For 8 films with (11-20) faces, the table gives density of states near the Fermi level and work function. The values come from LDA calculations run in SIESTA. The structures used here had earlier been relaxed with PBE.

```
crystal          crystal structure   film  DOS within 0.2 eV of the Fermi level (states/eV per atom)  work function (eV)
CoPdSeO(11-20)                 R3m  6.3 Å                                                       0.66                5.26
TiMoN2(11-20)                P-6m2  7.2 Å                                                       0.65                3.99
TaNbN2(11-20)                P-6m2  5.9 Å                                                       0.64                4.04
TaWN2(11-20)                 P-6m2  5.8 Å                                                       0.61                4.49
Si2Ge5C3(11-20)                R3m  3.5 Å                                                       0.38                4.85
Al3CuPt(11-20)                P3m1  6.4 Å                                                       0.34                4.59
AlCu(11-20)                   R-3m  7.0 Å                                                       0.33                4.46
WSiC2(11-20)                P6_3mc  7.8 Å                                                       0.30                4.80
```

The highest density of states near the Fermi level in the table belongs to CoPdSeO(11-20), at 0.66 states/eV per atom, and the lowest to WSiC2(11-20), at 0.30 states/eV per atom. Sorting the table by work function leaves the density of states near the Fermi level without any clear pattern. TaWN2(11-20) and AlCu(11-20) match closely in work function (4.49 eV, 4.46 eV) and still differ clearly in density of states near the Fermi level (0.61 states/eV per atom, 0.33 states/eV per atom). The mean density of states near the Fermi level is 0.63 states/eV per atom among the 3 crystals that contain nitrogen and 0.40 states/eV per atom among the others.